### Computed minimum direct gaps for crystals that contain arsenic

The table lists the minimum direct gaps of 13 crystals that contain arsenic, as calculated with HSE06@PBE in GPAW 26.7.0. Before these calculations, the structures were relaxed with PBE. No calculation is involved in the mean atomic mass, which is fixed by the formula.

| crystal | mean atomic mass (u) | minimum direct gap (eV) |
|---|---|---|
| Li3AsO4 (Pnma) | 20 | 6.032 |
| Al6Sb3AsP2 (Cm) | 55 | 0.976 |
| Ga3InAsP3 (Cm) | 61 | 1.462 |
| Al2Ga2InAs5 (Imm2) | 68 | 1.143 |
| TaAsO4 (Pnna) | 53 | 4.391 |
| Ga7InAs3P5 (Cm) | 61 | 1.562 |
| BaSrAs4O12 (P2/m) | 40 | 4.986 |
| Al2Ga3Sb2As3 (Imm2) | 73 | 1.014 |
| Al5InAs6 (Cm) | 58 | 1.919 |
| B6As (R-3m) | 20 | 3.429 |
| Ga4As3P (Cm) | 67 | 1.204 |
| AlIn2AsN4 (Pm) | 48 | 1.192 |
| ZnSiAs2 (I-42d) | 61 | 1.635 |

Where the minimum direct gap is larger, the mean atomic mass is usually lower. An exception is seen for Ga4As3P and Al6Sb3AsP2: Ga4As3P has the larger minimum direct gap of the two (1.204 eV against 0.976 eV), yet its mean atomic mass is higher (67 u against 55 u). Among the listed crystals, 3 contain oxygen. Their mean minimum direct gap is 5.136 eV, compared with 1.554 eV for the rest. At the top of the range in minimum direct gap stands Li3AsO4 with 6.032 eV. At the bottom stands Al6Sb3AsP2 with 0.976 eV.